## Comparing crystals of space group P4/nmm by lattice parameter c and magnetocrystalline anisotropy per volume

For 6 crystals of space group P4/nmm, we calculated the lattice parameter c and magnetocrystalline anisotropy per volume with PBEsol, using VASP, and gathered the results in the table.

| crystal | c (Å) | magnetic anisotropy per volume, positive for an easy axis (MJ/m³) |
|---|---|---|
| LaMnGe | 7.41 | 1.677 |
| KMnSb | 8.18 | 0.881 |
| CsMnSb | 9.09 | 0.830 |
| RbMnP | 11.19 | 0.344 |
| ZnFe2Co4Si | 11.24 | 0.229 |
| Mn2AlCo4Ge | 11.29 | 0.047 |

No crystal in the table exceeds the magnetocrystalline anisotropy per volume of LaMnGe, at 1.677 MJ/m³, and none falls below that of Mn2AlCo4Ge, at 0.047 MJ/m³. Rank the crystals by magnetocrystalline anisotropy per volume, turn the list upside down, and you have their ranking by lattice parameter c.